### Crystals of space group Fm-3m that contain silver, calculated mean nearest-neighbour distance, band gap and density

11 crystals of space group Fm-3m that contain silver. Columns: mean nearest-neighbour distance, band gap and density. Values calculated with PBEsol, run in VASP. Note on mean atomic mass: derived from the formula only. Calculated with PBEsol, band gaps tend to come out smaller than in measurement.

```
crystal     mean atomic mass (u)  mean nearest-neighbour distance (Å)  band gap (eV)  density (g/cm³)
LiAg3                      82.64                                2.758           0.00              8.5
Ca2AgIO6                   41.09                                2.129           0.00              5.0
Ag2AuAsCl6                 70.03                                2.658           0.00              4.8
TlAg3                     132.00                                2.890           0.00             11.8
Na2AgPdF6                  37.43                                2.250           0.00              4.1
Na2InAgF6                  38.27                                2.301           0.80              3.8
K2InAgF6                   41.49                                2.314           1.36              4.0
Ag2SnCl6                   60.79                                2.621           1.40              4.2
Rb2InAgF6                  50.76                                2.325           1.52              4.8
TaNbAg2O6                  58.56                                2.138           1.63              7.9
Cs2InAgF6                  60.25                                2.345           1.86              5.5
```

Band gap along the group: Na2InAgF6 0.80 eV, K2InAgF6 1.36 eV, Rb2InAgF6 1.52 eV, Cs2InAgF6 1.86 eV. Rising at every step. No clear relation between band gap and mean nearest-neighbour distance in this table. The 4 crystals that contain indium average 1.39 eV in band gap. The others average 0.43 eV.